# Calculated minimum direct gaps of crystals of two elements

LDA calculations in PySCF 2.15.1 give the minimum direct gaps shown below for 14 crystals of two elements. Prior to these runs, each structure was relaxed with HSE06+D3. Unlike the other columns, the mean atomic mass follows from the formula alone.

```
crystal  structure  mean atomic mass (u)  minimum direct gap (eV)
CO2           Pa-3                  14.7                     8.14
CO2         rutile                  14.7                     8.02
CO2           Pnma                  14.7                     7.87
CS2         rutile                  25.4                     3.00
HgCl2         Pnma                  90.5                     2.63
HgCl2    CdI2 type                  90.5                     1.97
SnS2     CdI2 type                  60.9                     1.78
MoS2      P6_3/mmc                  53.4                     1.76
SnS2          R-3m                  60.9                     1.66
Te2C        rutile                  89.1                     1.37
AuCl3       P2_1/c                  75.8                     1.23
HfS3        P2_1/m                  68.7                     1.05
SbS2          C2/m                  62.0                     0.66
Bi2Te3         R3m                 160.2                     0.23
```

A larger minimum direct gap mostly goes with a lower mean atomic mass. This does not hold for HgCl2 (Pnma) and SbS2. Although HgCl2 (Pnma) has the larger minimum direct gap (2.63 eV against 0.66 eV), its mean atomic mass of 90.5 u is higher than the 62.0 u of SbS2.

Crystals that contain oxygen (3 in all) average 8.01 eV in minimum direct gap, against 1.58 eV for the remaining ones. The minimum direct gap spans from 0.23 eV for Bi2Te3 to 8.14 eV for CO2 (Pa-3).